Summary of Fermi velocity, basal-plane Drude plasma energy and c-axis product of resistivity and mean free path in crystals that contain nitrogen

The table lists the Fermi velocity, basal-plane Drude plasma energy and c-axis product of resistivity and mean free path of 6 crystals that contain nitrogen, calculated with r2SCAN in the unnamed plane-wave code. The structures had been relaxed beforehand with PBEsol. The mean atomic mass is not a calculated result but follows from the formula.

```
crystal  structure  mean Fermi velocity (×10⁵ m/s)  basal-plane Drude plasma energy (eV)  c-axis product of resistivity and mean free path (×10⁻¹⁶ Ω m²)  mean atomic mass (u)
Hf2CN         R-3m                             9.5                                  7.13                                                          10.736                  95.7
ZrHfN2         R3m                             6.8                                  5.31                                                          12.933                  74.4
HfTiN2         R3m                             5.1                                  4.62                                                          13.659                  63.6
NbAlCN        P3m1                             2.3                                  3.31                                                          18.588                  36.5
HfVN2          R3m                             3.0                                  3.21                                                          25.332                  64.4
RbN2        I4/mmm                             3.4                                  2.94                                                          10.738                  37.8
```

In this set, the c-axis product of resistivity and mean free path is largest for HfVN2 (25.332 ×10⁻¹⁶ Ω m²) and smallest for Hf2CN (10.736 ×10⁻¹⁶ Ω m²). On the whole, entries whose Fermi velocity is higher show a smaller c-axis product of resistivity and mean free path. ZrHfN2 runs against this trend: its Fermi velocity is higher than that of RbN2 (6.8 ×10⁵ m/s against 3.4 ×10⁵ m/s), yet its c-axis product of resistivity and mean free path, at 12.933 ×10⁻¹⁶ Ω m², is larger than the 10.738 ×10⁻¹⁶ Ω m² of RbN2.